Calculations with PBEsol in GPAW with local orbitals yielded the band gap and effective electron mass of 9 crystals of space group Cm, which are listed below.

| crystal | band gap (eV) | electron mass (mₑ) |
|---|---|---|
| Au5PS4Cl2 | 1.3 | 0.4 |
| Pb4Te2SeS | 0.9 | 0.4 |
| Sn4Se3S5 | 0.5 | 0.3 |
| Al5Sb2As3 | 0.9 | 0.3 |
| B6Sb5As | 0.7 | 0.3 |
| Mg5SeS4 | 2.8 | 0.2 |
| Na2HgSiTeSe3 | 0.4 | 0.2 |
| Li2HgSiTeSe3 | 0.9 | 0.2 |
| Al6Sb5As | 0.9 | 0.1 |

We find no systematic dependence of the effective electron mass on the band gap among these crystals.